Sheets that contain indium compared by band gap and energy above the bulk

We calculated the band gap and energy above the bulk of 9 sheets that contain indium with rVV10, using the unnamed plane-wave code, and collect the values below.

| crystal | form | band gap (eV) | energy above the bulk (J/m²) |
|---|---|---|---|
| InSbS | 4 layers | 0.90 | 0.39 |
| InSe | 2 layers | 0.76 | 0.32 |
| In2Bi2Sb2Te9 | single layer | 0.40 | 0.44 |
| GaInS2 | single layer | 1.62 | 0.31 |
| In2SiS3 | 2 layers | 1.87 | 0.45 |
| InBiI2Br4 | 2 layers | 1.96 | 0.25 |
| Al2InP3 | 2 layers | 0.00 | 0.97 |
| HfIn2Se3 | single layer | 0.51 | 0.52 |
| GaInSe2 | single layer | 1.26 | 0.33 |

The energy above the bulk and the band gap tend to move in opposite directions. Where the energy above the bulk is higher, the band gap is mostly smaller. An exception appears between In2SiS3 (energy above the bulk 0.45 J/m², band gap 1.87 eV) and InSe (energy above the bulk 0.32 J/m², band gap 0.76 eV). The energy above the bulk is higher for In2SiS3, but its band gap is larger.

Averaged over the 3 crystals that contain sulfur, the band gap is 1.46 eV. The remaining crystals average 0.81 eV. InBiI2Br4 reaches the largest band gap in the table (1.96 eV), while Al2InP3 has the smallest (0.00 eV).